## Calculated mean nearest-neighbour distance and surface energy of films that contain nitrogen

The table below lists the mean nearest-neighbour distance and surface energy of 11 films that contain nitrogen, calculated with PET-OMat-S+D3(BJ) in UPET.

| crystal | crystal structure | film | mean nearest-neighbour distance (Å) | surface energy (J/m²) |
|---|---|---|---|---|
| YSc4N5(100) | C2/m | 18.6 Å | 2.1697 | 3.331 |
| Sc2AlN3(001) | Immm | 9.2 Å | 2.0544 | 3.051 |
| Al2GaN3(11-20) | P3m1 | 9.4 Å | 1.8597 | 2.527 |
| MgSiN2(100) | Pna2_1 | 8.0 Å | 1.7658 | 2.309 |
| ScGaInN3(11-20) | P3m1 | 7.9 Å | 2.1160 | 2.287 |
| Ge3N4(0001) | P6_3/m | 6.2 Å | 1.7918 | 2.178 |
| GaN(110) | zinc blende | 8.0 Å | 1.9139 | 2.143 |
| TaNO(001) | P2_1/c | 5.1 Å | 1.9250 | 1.955 |
| B3PN2(100) | Imm2 | 6.9 Å | 1.5958 | 1.605 |
| Al2PN(11-20) | R3m | 3.4 Å | 1.9323 | 0.718 |
| AlGaIn3As3N2(010) | Cm | 7.8 Å | 2.1549 | 0.692 |

In this table, the surface energy and the mean nearest-neighbour distance show no clear relation to each other. Of all entries, AlGaIn3As3N2(010) has the lowest surface energy at 0.692 J/m², and YSc4N5(100) the highest at 3.331 J/m².